Crystals that contain indium: mean nearest-neighbour distance, effective electron mass and minimum direct gap

The table gives calculated values for 13 crystals that contain indium. It shows the mean nearest-neighbour distance, effective electron mass and minimum direct gap. We used LDA in SIESTA for all of them.

| crystal | structure | mean nearest-neighbour distance (Å) | electron mass (mₑ) | minimum direct gap (eV) |
|---|---|---|---|---|
| In2IBr | Cm | 3.0856 | 0.170 | 0.741 |
| Ga3In3Se4S2 | Cm | 2.4704 | 0.094 | 0.511 |
| Ga4In4As3P5 | P1 | 2.4281 | 0.047 | 0.554 |
| Al3In2AsP4 | R3m | 2.3960 | 0.344 | 1.736 |
| Ga4InAs2P3 | R3m | 2.3799 | 0.067 | 0.761 |
| Ga4InAsP4 | R3m | 2.3712 | 0.114 | 0.850 |
| Sc4InN5 | Immm | 2.2025 | 0.278 | 0.662 |
| InAlN2 | R-3m | 2.1295 | 0.333 | 2.233 |
| ScInO3 | R32 | 2.0809 | 0.349 | 3.102 |
| Sc2Al3In3N8 | Cmm2 | 1.9869 | 0.285 | 1.878 |
| Al2Ga3InN6 | P3m1 | 1.9215 | 0.213 | 1.097 |
| Al3Ga2InN6 | Cm | 1.9059 | 0.239 | 2.338 |
| In3BN4 | Cmc2_1 | 1.8468 | 0.105 | 0.490 |

In most cases, a larger effective electron mass goes with a larger minimum direct gap. There may be exceptions. An exception is Al3In2AsP4. Its effective electron mass is larger than that of Al3Ga2InN6, at 0.344 mₑ against 0.239 mₑ. Its minimum direct gap is smaller, though, at 1.736 eV against 2.338 eV.